### Crystals of the WC type and their density and lattice parameter a

Below you'll find 8 crystals of the WC type with their density and lattice parameter a. These are calculated values. The method was PBEsol, run in VASP. The mean atomic mass was not calculated. It is read off from the formula of each crystal.

| crystal | mean atomic mass (u) | density (g/cm³) | a (Å) |
|---|---|---|---|
| BN | 12.41 | 3.555 | 2.456 |
| TiO | 31.93 | 5.619 | 2.791 |
| TiAg | 77.87 | 7.889 | 2.802 |
| TiNb | 70.39 | 6.772 | 2.872 |
| GaN | 41.87 | 6.980 | 2.942 |
| CdHg | 156.50 | 11.723 | 3.346 |
| YSc | 66.93 | 4.064 | 3.446 |
| MnRu | 78.00 | 10.827 | 4.051 |

The lattice parameter a of MnRu is the largest here, 4.051 Å. The lattice parameter a of BN is the smallest, 2.456 Å. Crystals with a larger lattice parameter a mostly have a higher mean atomic mass as well. It is a tendency, not a strict rule. GaN is one case that doesn't fit. Its lattice parameter a of 2.942 Å is larger than the 2.802 Å of TiAg. Its mean atomic mass of 41.87 u is lower than the 77.87 u of TiAg.